The table below lists the surface energy and work function of 14 films with (001) faces, calculated with PBE in GPAW.

```
crystal         crystal structure    film  surface energy (J/m²)  work function (eV)
VO2(001)                 P4_2/mnm   4.3 Å                  1.435                4.94
Au(001)                       bcc  14.9 Å                  1.007                4.89
NiH(001)                rock salt  11.2 Å                  1.224                4.81
WSiGe(001)                   C2/m   6.1 Å                  1.389                4.77
PdSi(001)                    Pnma   9.3 Å                  1.512                4.72
AlCu3(001)                   Pmmn  13.7 Å                  1.250                4.42
Al2Co(001)                   P2/m   6.3 Å                  1.637                4.41
Ag2Pd(001)                   Immm  13.0 Å                  0.986                4.33
Ni3Cu2Sn2(001)               C2/m   9.7 Å                  1.062                4.25
Al2Cu(001)                   C2/m  18.0 Å                  0.731                4.13
Ta(001)                       bcc   8.3 Å                  2.496                3.76
HfTi2N3(001)                 Immm   4.6 Å                  2.758                3.41
Ti2N(001)                  rutile   6.1 Å                  2.636                3.15
Li4RhH4(001)                 I4/m   8.0 Å                  0.610                3.05
```

Among the crystals in the table, VO2(001) has the largest work function, at 4.94 eV, and Li4RhH4(001) has the smallest work function, at 3.05 eV. Within this set, the surface energy offers no reliable guide to the work function.